We start from a table of 13 crystals of space group Pmma. The columns give the lattice parameter a, Fermi velocity and lattice parameter b, which were obtained from HSE06 calculations run in the unnamed code.

| crystal | a (Å) | mean Fermi velocity (×10⁵ m/s) | b (Å) |
|---|---|---|---|
| VPt | 4.3575 | 4.2 | 2.66 |
| IrMo | 4.4127 | 6.7 | 2.74 |
| TiIr | 4.3707 | 4.9 | 2.91 |
| CoW | 4.2513 | 5.1 | 2.62 |
| NiW | 4.2562 | 4.7 | 2.62 |
| CoMo | 4.2191 | 5.4 | 2.58 |
| CuW | 4.3577 | 5.6 | 2.69 |
| RuW | 4.3651 | 4.5 | 2.83 |
| PtMo | 4.4437 | 5.8 | 2.71 |
| RuMo | 4.3362 | 4.3 | 2.81 |
| TiPd | 4.5649 | 3.9 | 2.76 |
| IrW | 4.4425 | 6.5 | 2.76 |
| NiMo | 4.2228 | 4.2 | 2.59 |

Reading down the Fermi velocity column, IrMo has the highest value at 6.7 ×10⁵ m/s, and TiPd has the lowest at 3.9 ×10⁵ m/s. The lattice parameter a and the Fermi velocity do not seem to follow each other here in any clear way. If we pick out the 3 crystals that contain iridium, their mean Fermi velocity is 6.0 ×10⁵ m/s, compared with 4.8 ×10⁵ m/s for the remaining ones. Look at VPt next to CuW: a lattice parameter a of 4.3575 Å against 4.3577 Å is hardly a difference, but a Fermi velocity of 4.2 ×10⁵ m/s against 5.6 ×10⁵ m/s clearly is.